## Computed ionisation energy, minimum direct gap and electron affinity of films with (100) faces that contain chlorine

Calculated ionisation energy, minimum direct gap and electron affinity for 20 films with (100) faces that contain chlorine are given in the table. The calculations used HSE06@PBE as implemented in GPAW. The geometries used here come from an earlier relaxation with PBEsol.

| crystal | crystal structure | film | ionisation energy (eV) | minimum direct gap (eV) | electron affinity (eV) |
|---|---|---|---|---|---|
| BaPbH2Cl2(100) | – | 9 Å, Pb at the surface | 5.4 | 3.045 | 2.52 |
| PbCl2(100) | Pnma | 15.1 Å | 6.4 | 3.926 | 2.61 |
| Mg3H2Cl2F2(100) | – | 7 Å, F at the surface | 7.6 | 5.952 | 1.63 |
| BaCaH2Cl2(100) | – | 9 Å, Ca at the surface | 6.7 | 5.272 | 1.54 |
| Mg3H2Br2Cl2(100) | – | 7 Å, Br at the surface | 8.1 | 5.448 | 2.72 |
| BaHCl(100) | P4/nmm | 4.3 Å | 6.1 | 5.097 | 1.14 |
| BaSrH2Cl2(100) | – | 9 Å, Sr at the surface | 6.3 | 5.224 | 1.22 |
| Na5Br2Cl3(100) | C2/m | 18.2 Å | 7.3 | 5.659 | 1.69 |
| Sr2CN2Cl2(100) | C2/m | 9.5 Å | 5.5 | 4.512 | 1.01 |
| RbGeCl3(100) | P2_1/m | 5.5 Å | 7.0 | 4.912 | 2.10 |
| Al2Ga2P2NCl3(100) | – | 10 Å, N at the surface | 7.0 | 3.043 | 4.00 |
| ZnCl2(100) | Pna2_1 | 9.6 Å | 8.2 | 4.764 | 3.43 |
| Al2Ga2P3Cl3(100) | C2 | 20.5 Å | 6.0 | 2.057 | 4.09 |
| PbClF(100) | P4/nmm | 8.1 Å | 7.5 | 4.946 | 2.58 |
| Mg3H2Cl4(100) | – | 7 Å, Cl at the surface | 8.3 | 5.682 | 2.60 |
| Mg3H2I2Cl2(100) | – | 7 Å, I at the surface | 6.2 | 3.375 | 2.85 |
| K2MgCl4(100) | I4/mmm | 9.8 Å | 7.3 | 6.246 | 1.42 |
| Na2MgCl4(100) | Pbam | 13.7 Å | 7.8 | 5.252 | 2.53 |
| Al2Ga2AsP2Cl3(100) | – | 10 Å, As at the surface | 5.8 | 2.258 | 3.73 |
| Al2Ga2SbP2Cl3(100) | – | 10 Å, Sb at the surface | 5.4 | 2.031 | 3.44 |

On the whole, the ionisation energy follows the minimum direct gap: where the minimum direct gap is larger, the ionisation energy is usually higher too. One departure from the trend: BaCaH2Cl2(100) has a larger minimum direct gap than ZnCl2(100) (5.272 eV versus 4.764 eV), while its ionisation energy is lower (6.7 eV versus 8.2 eV). Of the crystals listed, 6 contain magnesium. Their mean ionisation energy is 7.5 eV, while the others have a mean of 6.5 eV.